The table below lists the density, minimum direct gap and volume per atom of 8 crystals that contain aluminium, calculated with PBE+D3 in CP2K. Unlike the other columns, the mean atomic mass is taken from the formula rather than from any calculation.

| crystal | density (g/cm³) | minimum direct gap (eV) | volume per atom (Å³) | mean atomic mass (u) |
|---|---|---|---|---|
| InAlSb2 (R3m) | 4.895 | 0.30 | 32.7 | 96.3 |
| Al3SbP2 (I-4m2) | 3.137 | 1.20 | 23.3 | 44.1 |
| LaAlO3 (R-3c) | 6.454 | 3.98 | 11.0 | 42.8 |
| LaAlO3 (Imma) | 6.455 | 3.74 | 11.0 | 42.8 |
| AlGaBP3 (P3m1) | 3.161 | 1.04 | 17.5 | 33.4 |
| AlClO (Pmmn) | 2.881 | 5.92 | 15.1 | 26.1 |
| AlBP2 (R3m) | 2.601 | 1.56 | 15.9 | 24.9 |
| AlNO4 (P2_1) | 2.598 | 5.50 | 11.2 | 17.5 |

The minimum direct gap ranges from 0.30 eV for InAlSb2 to 5.92 eV for AlClO. Crystals with a larger minimum direct gap tend to have a smaller volume per atom, although the trend is not strict. One departure from the trend: AlClO has a larger minimum direct gap than LaAlO3 (Imma) (5.92 eV versus 3.74 eV), while its volume per atom is larger (15.1 Å³ versus 11.0 Å³). The 4 crystals that contain oxygen have a mean minimum direct gap of 4.79 eV, against 1.02 eV for the others.